For 11 crystals that contain oxygen I ran PBE calculations in VASP 6.6.1 to get the minimum direct gap and formation energy. The values are in the table. Mean atomic masses follow from the formulas alone.

\begin{tabular}{lrrrr}
\hline
crystal & structure & minimum direct gap (eV) & mean atomic mass (u) & formation energy (eV/atom) \\
\hline
GeSnO4 & P2\_12\_12 & 1.05 & 42.6 & -1.56 \\
SiSn2CO8 & C2 & 2.50 & 33.8 & -1.60 \\
InAgSi2O6 & I-42m & 1.08 & 37.5 & -1.65 \\
ZrTiN2O & Cc & 1.84 & 36.6 & -1.98 \\
WMoO6 & Cmmm & 0.26 & 47.0 & -2.01 \\
Li5TaO5 & C2/m & 3.85 & 26.9 & -2.37 \\
MgSiO3 & Ibam & 4.76 & 20.1 & -2.80 \\
Zr2SO3 & Pmm2 & 1.99 & 43.8 & -2.82 \\
ZrSiO4 & Imm2 & 4.88 & 30.6 & -3.03 \\
Ba2SrHf3O9 & P-3m1 & 3.83 & 69.4 & -3.38 \\
Y2O3 & Ia-3 & 4.14 & 45.2 & -3.61 \\
\hline
\end{tabular}

Of all rows, ZrSiO4 shows the largest minimum direct gap, at 4.88 eV. The smallest minimum direct gap belongs to WMoO6, at 0.26 eV. Where the formation energy is higher, the minimum direct gap is usually smaller. The rule is not strict.

One exception is SiSn2CO8: its formation energy is higher than that of WMoO6 (-1.60 eV/atom against -2.01 eV/atom), yet its minimum direct gap is larger (2.50 eV against 0.26 eV). MgSiO3 and Ba2SrHf3O9 also go against the trend. MgSiO3 has the higher formation energy of the two (-2.80 eV/atom against -3.38 eV/atom), but its minimum direct gap is larger than that of Ba2SrHf3O9 (4.76 eV against 3.83 eV). Similar formation energy, different minimum direct gap: MgSiO3 has -2.80 eV/atom and 4.76 eV, Zr2SO3 has -2.82 eV/atom and 1.99 eV.